**Change in volume per atom and density of states near the Fermi level across point defects in crystals that contain tin**

The table below covers 17 point defects in crystals that contain tin. The change in volume per atom and density of states near the Fermi level in it were calculated with PBEsol, using VASP.

| crystal | crystal structure | defect | change in volume (%) | DOS within 0.4 eV of the Fermi level (states/eV per atom) |
|---|---|---|---|---|
| Lu6ZnSnC2 | P4/mmm | B-doped, cell of 30 atoms | 1.39 | 0.46 |
| GeSn | P-3m1 | 25% P | -1.48 | 0.20 |
| Si6GeSn4C | Pm | 16.7% Al | -0.51 | 0.24 |
| Sr2RuSnO6 | I4/m | Pb-doped, cell of 40 atoms | 2.04 | 0.34 |
| NiCu3Ag2Sn2 | Amm2 | 25% Bi | 2.65 | 0.38 |
| Si5Ge2Sn3 | Cm | 20% Sb | 7.57 | 0.30 |
| Cu5AgSn2 | Pmm2 | 25% Sb | 0.68 | 0.24 |
| Ni3Cu3Sn2 | P-6m2 | 16.7% Ag | 2.77 | 0.54 |
| ZrAg5Sn2 | Pmm2 | Cd-doped, cell of 32 atoms | -0.53 | 0.43 |
| Ge3Sn | P3m1 | Ga-doped, cell of 36 atoms | -0.22 | 0.14 |
| Mg2CdSnSe4 | P4/mmm | Al-doped, cell of 32 atoms | -0.88 | 0.11 |
| Si3GeSn2 | P3m1 | 25% Bi | 3.40 | 0.25 |
| Nb3Sn | Pm-3n | 12.5% Zn | -1.01 | 1.18 |
| Si4GeSn3 | P-43m | 25% Ga | 1.34 | 0.32 |
| ScSn3 | P6_3/mmc | 16.7% Lu | 0.71 | 0.56 |
| Mn3Sn | P6_3/mmc | 16.7% Pb | 0.87 | 1.10 |
| Si7Sn3 | R3m | 14.3% As | 1.38 | 0.15 |

Among these crystals, Si5Ge2Sn3 with 20% Sb has the largest change in volume per atom, 7.57 %, while GeSn with 25% P has the smallest, -1.48 %. So here the density of states near the Fermi level doesn't follow the change in volume per atom in any obvious way.